Calculations with PBEsol in the unnamed plane-wave code gave the lattice parameter c, Young's modulus, bulk modulus and lattice parameter b of 6 crystals of space group Pmc2_1 that contain germanium, which are collected in this table.

```
crystal   c (Å)  Young's modulus (GPa)  bulk modulus (GPa)  b (Å)
Th2SiGe    7.86                    103                99.3   5.86
NiPdSiGe   5.44                    193               163.8   5.91
NiIrGe2    5.44                    196               172.8   5.97
PtIrSiGe   5.49                    239               202.0   6.08
PdPtSiGe   5.63                    173               167.1   6.09
PdIrGe2    5.54                    203               169.4   6.20
```

Where the bulk modulus was higher, the Young's modulus was usually higher too. NiIrGe2 and PdIrGe2 went against this. With a bulk modulus of 172.8 GPa, NiIrGe2 exceeded PdIrGe2, at 169.4 GPa, yet the Young's modulus of NiIrGe2 was 196 GPa and thus lower than the 203 GPa of PdIrGe2. The highest bulk modulus in the table, 202.0 GPa, was found for PtIrSiGe. The lowest, 99.3 GPa, was found for Th2SiGe. A mean bulk modulus of 181.4 GPa was found for the 3 crystals that contain iridium, compared with 143.4 GPa for the remaining ones.